Formation energy and mean nearest-neighbour distance across crystals of space group R-3m

Below you'll find formation energy and mean nearest-neighbour distance for 15 crystals of space group R-3m. These are calculated values (PBE+D3(BJ), run in VASP).

\begin{tabular}{lrr}
\hline
crystal & formation energy (eV/atom) & mean nearest-neighbour distance (Å) \\
\hline
Ta2Mo2O11 & -2.4005 & 1.81 \\
FeNiO4 & -0.9099 & 1.89 \\
GaS & -0.7171 & 2.34 \\
P5Cl2 & 0.0783 & 2.43 \\
Mo4Se3 & 0.0680 & 2.52 \\
Mo3Se4 & -0.2147 & 2.53 \\
Au4Ge3 & 0.1038 & 2.57 \\
Sr2N & -0.6328 & 2.60 \\
In2Se3 & -0.4922 & 2.72 \\
ScAgBr4 & -1.1414 & 2.74 \\
Al4Te3 & -0.0931 & 2.85 \\
AgSbBr4 & -0.4560 & 2.87 \\
InCuI4 & -0.5027 & 2.93 \\
Bi8Te9 & -0.2063 & 3.10 \\
Ce2TeI2 & -1.4570 & 3.14 \\
\hline
\end{tabular}

There's no clear trend linking the formation energy to the mean nearest-neighbour distance among these crystals. At the top end for mean nearest-neighbour distance is Ce2TeI2 with 3.14 Å. At the bottom is Ta2Mo2O11 with 1.81 Å.